### Calculated maximum zone-centre phonon frequency without LO shift, mean nearest-neighbour distance and minimum optical phonon frequency across crystals that contain bismuth

We compute the maximum zone-centre phonon frequency without LO shift, mean nearest-neighbour distance and minimum optical phonon frequency of 10 crystals that contain bismuth with PBE, using GPAW, and collect the results in the table. Unlike the other columns, the mean atomic mass depends only on the formula.

| crystal | mean atomic mass (u) | max. phonon at Γ, no LO shift (cm⁻¹) | mean nearest-neighbour distance (Å) | min. optical phonon at Γ (cm⁻¹) |
|---|---|---|---|---|
| AlFeBi2O6 (R3) | 59.7 | 652.4 | 2.009 | 79 |
| Ca3Ag3BiP2 (P-6) | 79.4 | 222.8 | 2.838 | 57 |
| Mg2Bi (antifluorite) | 85.9 | 149.4 | 3.087 | 140 |
| NaBiSe2 (P4/mmm) | 97.5 | 207.3 | 2.902 | -116 |
| AlGa3Bi2As2 (Cm) | 100.5 | 321.0 | 2.572 | 32 |
| AlInBiAs (P3m1) | 106.4 | 270.0 | 2.677 | 29 |
| YNiBi (half-Heusler) | 118.9 | 175.7 | 2.807 | 144 |
| BaMg2Bi2 (P-3m1) | 120.8 | 219.8 | 3.104 | 49 |
| NbBi (I4_1md) | 150.9 | 201.1 | 2.886 | 84 |
| BiSb (R3m) | 165.4 | 122.5 | 3.027 | 89 |

Crystals with a higher maximum zone-centre phonon frequency without LO shift mostly have a smaller mean nearest-neighbour distance. BaMg2Bi2 and YNiBi run against this tendency: BaMg2Bi2 has the higher maximum zone-centre phonon frequency without LO shift of the two (219.8 cm⁻¹ against 175.7 cm⁻¹), yet its mean nearest-neighbour distance, 3.104 Å, is larger than that of YNiBi, 2.807 Å. The table places BaMg2Bi2 at the top in mean nearest-neighbour distance, with 3.104 Å, and AlFeBi2O6 at the bottom, with 2.009 Å. In the table of phonon frequencies, a negative value represents an imaginary frequency. A structure with such a frequency is not stable in this form.